Calculated volume per atom and density of states near the Fermi level for crystals of space group I4/mmm that contain carbon

Listed below are 10 crystals of space group I4/mmm that contain carbon with their volume per atom and density of states near the Fermi level, as calculated with PBEsol in GPAW. The column of mean atomic masses was obtained from the formulas, not from the calculations.

<table>
<tr><th>crystal</th><th>volume per atom (Å³)</th><th>mean atomic mass (u)</th><th>DOS within 0.2 eV of the Fermi level (states/eV per atom)</th></tr>
<tr><td>LaCo2C2</td><td>11.88</td><td>56</td><td>0.488</td></tr>
<tr><td>TiTa2C3</td><td>10.67</td><td>74</td><td>0.309</td></tr>
<tr><td>Zr4CN3</td><td>11.98</td><td>52</td><td>0.289</td></tr>
<tr><td>Ti4CN2</td><td>10.81</td><td>33</td><td>0.592</td></tr>
<tr><td>LaPt2B2C</td><td>13.25</td><td>94</td><td>0.357</td></tr>
<tr><td>Ti4CN3</td><td>9.48</td><td>31</td><td>0.343</td></tr>
<tr><td>Zr2TaC3</td><td>12.04</td><td>67</td><td>0.239</td></tr>
<tr><td>Ti3MoC4</td><td>9.91</td><td>36</td><td>0.299</td></tr>
<tr><td>Nb4CN2</td><td>11.85</td><td>59</td><td>0.469</td></tr>
<tr><td>Hf4CN2</td><td>13.37</td><td>108</td><td>0.463</td></tr>
</table>

The table showed a tendency for crystals of higher mean atomic mass to have a larger volume per atom. Compared with Zr4CN3, TiTa2C3 had a higher mean atomic mass, 74 u against 52 u, but a smaller volume per atom, 10.67 Å³ against 11.98 Å³, contrary to the tendency.